The table below lists the substitution energy and distance to the site's neighbours of 18 point defects in crystals that contain tellurium, calculated with PET-OMat-S in UPET.

```
crystal      crystal structure                             defect  substitution energy (eV)  mean distance to neighbours (Å)
Ag4TeSe5                  I4/m         Cl-doped, cell of 30 atoms                      −1.1                             2.88
Be3Te2S                     Cc          B-doped, cell of 36 atoms                       2.7                             1.99
CdHg4TeSe4                Imm2         Sb-doped, cell of 30 atoms                       0.7                             2.81
Al2TeSe                      –  Pb-doped, sheet, cell of 36 atoms                       1.1                             2.87
Cd3TeSeS                  P3m1         Ga-doped, cell of 36 atoms                       0.7                             2.52
GeTe                       R3m         Nb-doped, cell of 54 atoms                       0.9                             2.93
ReMoTe2S2                 Imm2         Nb-doped, cell of 24 atoms                      −0.2                             2.41
TiTeSe                       –  Sb-doped, sheet, cell of 36 atoms                       1.0                             2.93
WMoTe4                       –  Nb-doped, sheet, cell of 36 atoms                      −1.3                             2.79
Sb2TeSe2                     –  Bi-doped, sheet, cell of 35 atoms                       1.3                             3.14
ZnCd3Te3Se                 R3m         Cu-doped, cell of 32 atoms                       0.9                             2.61
Sn3TeSe2                 P-3m1         As-doped, cell of 24 atoms                       0.6                             2.98
Sc2GeTe4                 I-4m2         Ga-doped, cell of 35 atoms                      −0.4                             3.01
BiSbTe3                      –   I-doped, sheet, cell of 20 atoms                      −0.1                             3.26
Hg3Te2S                   P3m1          V-doped, cell of 24 atoms                       0.4                             2.65
HgCdTe2                  P-4m2         Bi-doped, cell of 32 atoms                       1.1                             3.06
Zn2TeSe                    R3m         Cl-doped, cell of 28 atoms                       0.3                             2.81
Bi2Sb2Te3S3                  –  Hf-doped, sheet, cell of 20 atoms                      −2.7                             2.77
```

The substitution energy ranged from −2.7 eV for Hf-doped Bi2Sb2Te3S3 to 2.7 eV for B-doped Be3Te2S. Across the table, the distance to the site's neighbours gave no clear indication of the substitution energy. The distance to the site's neighbours hardly separated Sb-doped CdHg4TeSe4 (2.81 Å) from Hf-doped Bi2Sb2Te3S3 (2.77 Å). The substitution energy did: 0.7 eV for Sb-doped CdHg4TeSe4, −2.7 eV for Hf-doped Bi2Sb2Te3S3. The defects were neutral, and their energies are for atoms exchanged with the pure elements.